For 10 films that contain caesium, the table shows electron affinity and minimum direct gap. These are results of PBEsol calculations run in GPAW. The structures had been relaxed beforehand with PBE.

| crystal | crystal structure | film | electron affinity (eV) | minimum direct gap (eV) |
|---|---|---|---|---|
| CsClO3(100) | Pmn2_1 | 9.8 Å | 1.1 | 5.3 |
| Cs2KI3(001) | – | 11 Å, Cs at the surface | 1.2 | 3.8 |
| CsRbICl(11-20) | R3m | 5.1 Å | 1.5 | 3.8 |
| Cs2O(11-20) | R-3m | 10.6 Å | 1.5 | 0.6 |
| CsKBr2(11-20) | R-3m | 9.9 Å | 1.7 | 3.8 |
| CsTlI2(10-10) | P-3m1 | 4.5 Å | 2.7 | 2.8 |
| CsInI2(10-10) | P-3m1 | 4.5 Å | 2.8 | 2.3 |
| CsI3(001) | Pnma | 10.5 Å | 4.2 | 1.8 |
| CsRbPtCl6(110) | F-43m | 11.0 Å | 5.0 | 1.8 |
| Cs2PbCl6(111) | Fm-3m | 18.8 Å | 5.5 | 1.5 |

As a rule, though with exceptions, a crystal with a larger electron affinity here has a smaller minimum direct gap. Not every pair follows the tendency. CsInI2(10-10) has a larger electron affinity than Cs2O(11-20) (2.8 eV and 1.5 eV), but its minimum direct gap is larger (2.3 eV and 0.6 eV). Of the crystals listed, Cs2PbCl6(111) has the largest electron affinity (5.5 eV). The smallest belongs to CsClO3(100) (1.1 eV).